Below are the density and net spin moment per atom for 6 crystals of two elements, calculated with HSE06 as implemented in the unnamed code. Unlike the other columns, the mean atomic mass is simply worked out from the formula.

```
crystal	structure	density (g/cm³)	mean atomic mass (u)	net moment per atom (μB)
Gd2O3	R-3c	7.85	72	2.8
VRh	CsCl type	9.06	77	1.0
Fe3Pt	Cu3Au type	11.15	91	2.5
FePb	P6/mmm	10.12	132	1.5
VAu3	Cu3Au type	15.24	160	0.8
VAu3	P4/mmm	15.73	160	0.0
```

Of all the entries, VAu3 (P4/mmm) shows the highest density (15.73 g/cm³) and Gd2O3 the lowest (7.85 g/cm³). There is a general tendency for the mean atomic mass to be higher where the density is higher, with some exceptions.

One pair that goes against the trend is Fe3Pt and FePb. The density is 11.15 g/cm³ for Fe3Pt and 10.12 g/cm³ for FePb, while the mean atomic mass is 91 u and 132 u, so the mean atomic mass of Fe3Pt is lower despite its higher density. Although its atoms are heavier, FePb is the less dense of the two because they take up more room, with a volume per atom of 21.570 Å³ against 13.498 Å³ for Fe3Pt. Since density is mean atomic mass divided by volume per atom, the larger volume accounts for it. For the 3 crystals that contain vanadium, the mean density is 13.34 g/cm³. The rest of the table averages 9.71 g/cm³.